Calculated maximum atomic spin moment and maximum gap near the Fermi level for point defects in crystals that contain chlorine

Below are maximum atomic spin moment and maximum gap near the Fermi level for 10 point defects in crystals that contain chlorine. They come from calculations with HSE06@PBE, carried out in GPAW. All structures had first been relaxed using PBE+D3(BJ).

| crystal | crystal structure | defect | max. spin moment of an atom (μB) | max. gap near the Fermi level (eV) |
|---|---|---|---|---|
| Al2PBrCl2 | P2/m | Zr-doped, cell of 24 atoms | 0.504 | 1.334 |
| MgCl2 | CdI2 type | Au-doped, cell of 27 atoms | 0.440 | 2.806 |
| ZrHfCl8 | P2 | Te-doped, cell of 30 atoms | 0.357 | 1.794 |
| ZnCl2 | P4_2/nmc | Sb-doped, cell of 24 atoms | 0.332 | 2.034 |
| ZrCl4 | P2/c | Cl vacancy (2-fold site), cell of 29 atoms | 0.316 | 3.655 |
| CdCl2 | R-3m | In-doped, cell of 36 atoms | 0.253 | 2.861 |
| HfCl4 | P2/c | Cl vacancy (2-fold site), cell of 29 atoms | 0.252 | 3.122 |
| AlClO | Pmmn | P-doped, cell of 24 atoms | 0.249 | 3.175 |
| HfNCl | R-3m | N interstitial, +1.6% biaxial strain in the (0001) plane, cell of 25 atoms | 0.191 | 1.635 |
| BiSCl | Pnma | Sb-doped, cell of 24 atoms | 0.152 | 1.054 |

The largest maximum gap near the Fermi level in the table belongs to the Cl vacancy in ZrCl4 (3.655 eV), the smallest to Sb-doped BiSCl (1.054 eV). There is no clear link between maximum gap near the Fermi level and maximum atomic spin moment in this set.